# Calculated band gaps for crystals that contain indium

We ran PW91 calculations in GPAW 26.7.0 for 8 crystals that contain indium, and the table shows the resulting band gaps. Before these calculations, the crystal structures had been relaxed with PBE. Keep in mind that the mean atomic mass comes from the chemical formula, not from the calculations.

```
crystal             band gap (eV)  mean atomic mass (u)
AlIn2B5N8 (P3m1)            0.000                  26.4
In2CO (R-3m)                0.000                  64.4
AlInFe2Cu2 (P-6m2)          0.000                  63.4
Ga3InSbP3 (Pmm2)            0.000                  67.3
Al2In2AsP3 (R3m)            0.662                  56.4
InTl2SbS4 (P-42m)           0.953                  96.7
InTl2SbS4 (P-42c)           0.997                  96.7
YScAlInN4 (P2/m)            1.540                  41.5
```

In this table, band gap and mean atomic mass do not appear to be related in any clear way.